Below are 12 point defects in crystals that contain phosphorus. For each one the table gives the defect formation energy, outward shift of the neighbours and maximum shift of a host atom, as calculated with PET-OMat-S in UPET 0.3.1.

```
crystal    crystal structure                                                                        defect  defect formation energy (eV)  mean outward shift of neighbours (Å)  max. shift of a host atom (Å)
Ga4InSbP4                R3m                              In-on-P antisite (site 2 of 4), cell of 30 atoms                         2.457                                 0.192                            0.2
Al3GaP4                   Cm                              Ga-on-P antisite (site 2 of 4), cell of 32 atoms                         3.283                                 0.135                            0.2
Mg3AsP                  Pmm2                                    Mg vacancy (site 1 of 3), cell of 29 atoms                         2.227                                 0.115                            0.2
Al4As3P                 Pmm2                                            As-on-P antisite, cell of 32 atoms                         0.279                                 0.068                            0.1
AlP              zinc blende                                            P-on-Al antisite, cell of 54 atoms                         1.470                                 0.003                            0.0
Al4CdP4Se                R3m                              P-on-Al antisite (site 1 of 4), cell of 40 atoms                         2.745                                -0.002                            0.1
AlInP2                 P-4m2                                                   P vacancy, cell of 31 atoms                         2.717                                -0.040                            0.4
MgCd2AsP                P3m1                     Cd vacancy (next to 3 As, 3 Cd and 1 P), cell of 29 atoms                         0.862                                -0.163                            0.3
In3SbPN                 P3m1                                            P-on-Sb antisite, cell of 24 atoms                        -0.522                                -0.212                            0.4
GaBAsP                   R3m  B-on-As antisite, −1.2% biaxial strain in the (0001) plane, cell of 28 atoms                         2.054                                -0.309                            0.4
In2PN                    R3m                              P-on-In antisite (next to 1 N), cell of 28 atoms                        -0.543                                -0.432                            0.4
K4HgP2                  R-3m                                            P-on-Hg antisite, cell of 28 atoms                         0.428                                -0.529                            1.0
```

A larger outward shift of the neighbours mostly comes with a smaller maximum shift of a host atom in this table, though not in every case. Exceptions exist. For the In-on-P antisite in Ga4InSbP4, the outward shift of the neighbours is 0.192 Å and the maximum shift of a host atom 0.2 Å, for the P-on-Al antisite in AlP they are 0.003 Å and 0.0 Å, so the outward shift of the neighbours of the In-on-P antisite in Ga4InSbP4 is larger while its maximum shift of a host atom is larger. At the top end of the outward shift of the neighbours range sits the In-on-P antisite in Ga4InSbP4 with 0.192 Å, and at the bottom end sits the P-on-Hg antisite in K4HgP2 with -0.529 Å. Of the crystals listed, 5 contain aluminium. Their mean outward shift of the neighbours is 0.033 Å, while the others have a mean of -0.191 Å. For the defects, charge is zero, and energies are for exchanging atoms with the pure elements.